**Table of maximum atomic spin moment and maximum gap near the Fermi level for point defects in crystals that contain germanium**

Listed here are 8 point defects in crystals that contain germanium with their maximum atomic spin moment and maximum gap near the Fermi level. The values were calculated with LDA, using VASP 6.6.1. Before these calculations, the structures were relaxed with r2SCAN.

| crystal | crystal structure | defect | max. spin moment of an atom (μB) | max. gap near the Fermi level (eV) |
|---|---|---|---|---|
| Ge3N4 | P31c | Ge vacancy (site 1 of 2), cell of 27 atoms | 0.70 | 1.28 |
| Si3Ge3N8 | Cc | Si vacancy (site 1 of 3), cell of 27 atoms | 0.61 | 2.65 |
| SiGe5N8 | Pm | Ge vacancy (site 3 of 5), cell of 27 atoms | 0.57 | 1.80 |
| MgSc2GeO6 | P2_1/c | P-doped, cell of 40 atoms | 0.31 | 1.99 |
| La2MgGeO6 | R-3 | Sb-doped, cell of 70 atoms | 0.27 | 3.41 |
| InAgGeSe4 | I-4 | In vacancy, cell of 34 atoms | 0.24 | 0.38 |
| LiGe2N3 | Cmc2_1 | Sb-doped, cell of 36 atoms | 0.19 | 1.92 |
| Sr3GeO5 | P-43m | Bi-doped, cell of 36 atoms | 0.15 | 1.31 |

Of the crystals listed, the Ge vacancy in Ge3N4 has the largest maximum atomic spin moment, at 0.70 μB, and Bi-doped Sr3GeO5 the smallest, at 0.15 μB. Sorting the crystals by maximum gap near the Fermi level leaves the maximum atomic spin moment without any clear pattern. Among the entries, 4 crystals contain nitrogen. Their mean maximum atomic spin moment is 0.52 μB, while that of the others is 0.24 μB.